## Notes on band gaps of crystals of four elements

This table holds the band gaps of 7 crystals of four elements, calculated with RPBE+D3 in GPAW. The structures were relaxed beforehand with r2SCAN, not with the method used here. I did not calculate the mean atomic mass. It is fixed by the formula of each crystal.

| crystal | mean atomic mass (u) | band gap (eV) |
|---|---|---|
| InBBiAs (R3m) | 102 | 0.000 |
| NaLiBi2Te4 (I-4m2) | 120 | 0.420 |
| Al10GaInAs12 (Amm2) | 56 | 1.445 |
| Mg3Zn2CdTe6 (P31m) | 90 | 1.467 |
| Mg3ZnCd2Te6 (P31m) | 94 | 1.472 |
| MgCdSeS (P3m1) | 62 | 1.553 |
| KInP2S7 (C2) | 40 | 2.225 |

On the whole, the band gap is smaller where the mean atomic mass is higher. An exception is Mg3ZnCd2Te6: its mean atomic mass is higher than that of Al10GaInAs12 (94 u against 56 u), yet its band gap is larger (1.472 eV against 1.445 eV). The band gap ranges from 0.000 eV for InBBiAs to 2.225 eV for KInP2S7.